### Calculated densities for crystals of space group I4/mmm

The densities shown for the following 17 crystals of space group I4/mmm were obtained by calculation, with PBEsol as the method and VASP 6.6.1 as the code. Unlike the other columns, the mean atomic mass is taken from the formula, not calculated.

| crystal | mean atomic mass (u) | density (g/cm³) |
|---|---|---|
| Cu | 63.55 | 9.23 |
| Sb | 121.76 | 7.68 |
| Co | 58.93 | 8.68 |
| BaRh2P2 | 81.02 | 6.97 |
| HgTe | 164.09 | 10.05 |
| La2Ga4Cu | 88.61 | 5.96 |
| LaRu2P2 | 80.60 | 7.84 |
| HBr | 40.46 | 2.76 |
| La2SbO2 | 86.32 | 6.45 |
| MnAu2 | 149.63 | 15.55 |
| BeCu2O2 | 33.62 | 5.43 |
| In | 114.82 | 7.45 |
| CuSn3 | 104.92 | 7.70 |
| TiB3 | 20.07 | 4.07 |
| Au | 196.97 | 19.14 |
| Y | 88.91 | 4.78 |
| Ca | 40.08 | 1.65 |

The density ranges from 1.65 g/cm³ for Ca to 19.14 g/cm³ for Au. Crystals with a higher density tend to have a higher mean atomic mass as well. One exception is Co. Its density of 8.68 g/cm³ is higher than the 4.78 g/cm³ of Y, but its mean atomic mass, 58.93 u, is lower than that of Y, 88.91 u. The lower density of Y comes from the room its atoms occupy: 30.9 Å³ per atom, against 11.3 Å³ for Co. This outweighs their greater mass, because density is mean atomic mass over volume per atom. A further case is Cu compared with In. Although Cu has the higher density (9.23 g/cm³ versus 7.45 g/cm³), its mean atomic mass is lower, at 63.55 u versus 114.82 u. Although the atoms of In are heavier than those of Cu, In is less dense. Its volume per atom of 25.6 Å³, compared with 11.4 Å³, more than offsets the extra mass.